Table of densities: crystals of two elements

For 13 crystals of two elements we have calculated the densities with PBEsol+D3(BJ), and the runs were done in the unnamed code. The results are tabulated below. The column of mean atomic mass comes from the chemical formula, not from the calculations.

```
crystal,structure,density (g/cm³),mean atomic mass (u)
SnSb,rock salt,7.4,120.2
Ta2Si,I4/mcm,14.1,130.0
TiAs,NiAs type,6.2,61.4
GaP,zinc blende,4.3,50.3
PtTe,R-3m,12.6,161.3
CoO,R-3m,6.5,37.5
WS2,R3m,8.4,82.7
CuI,P4/nmm,6.8,95.2
Si3N4,P-43m,3.4,20.0
Ta2O5,P2/m,7.7,63.1
MoS2,P6_3/mmc,5.4,53.4
SnTe,rock salt,6.9,123.2
NbC,rock salt,8.1,52.5
```

- Density runs from 3.4 g/cm³ for Si3N4 up to 14.1 g/cm³ for Ta2Si.
- Where the mean atomic mass is higher, the density is mostly higher as well, though not in every case.
- Compare CuI and NbC. Although CuI has the higher mean atomic mass (95.2 u, with 52.5 u for NbC), its density is lower, at 6.8 g/cm³ against 8.1 g/cm³.
- The atoms of CuI are heavier than those of NbC but occupy 23.14 Å³ each against 10.77 Å³. The extra room is what makes CuI the less dense crystal.